**Computed longitudinal speed of sound, elastic constant C44 and estimated Vickers hardness of crystals that contain boron**

Gathered in the table are 6 crystals that contain boron, together with their longitudinal speed of sound, elastic constant C44 and estimated Vickers hardness as calculated with GPAW using WC.

```
crystal,structure,longitudinal speed of sound (km/s),C44 (GPa),estimated Vickers hardness (GPa)
AlGaB2As4,P-42m,6.1,75.1,9.5
GaBP2,P-4m2,7.7,96.0,12.1
AlB2AsP2,I-4m2,8.4,99.0,13.3
GaB3P4,P-43m,9.1,123.8,16.3
BP,zinc blende,11.4,187.7,24.7
BP,wurtzite,11.4,134.0,24.8
```

AlGaB2As4 has the lowest estimated Vickers hardness in the table, 9.5 GPa, whereas that of BP (wurtzite), 24.8 GPa, is the highest. Taken together, the entries show the longitudinal speed of sound growing with the estimated Vickers hardness in most cases, so that a higher estimated Vickers hardness mostly goes with a higher longitudinal speed of sound. The 3 crystals that contain gallium have a mean estimated Vickers hardness of 12.6 GPa, compared with 20.9 GPa for the remainder.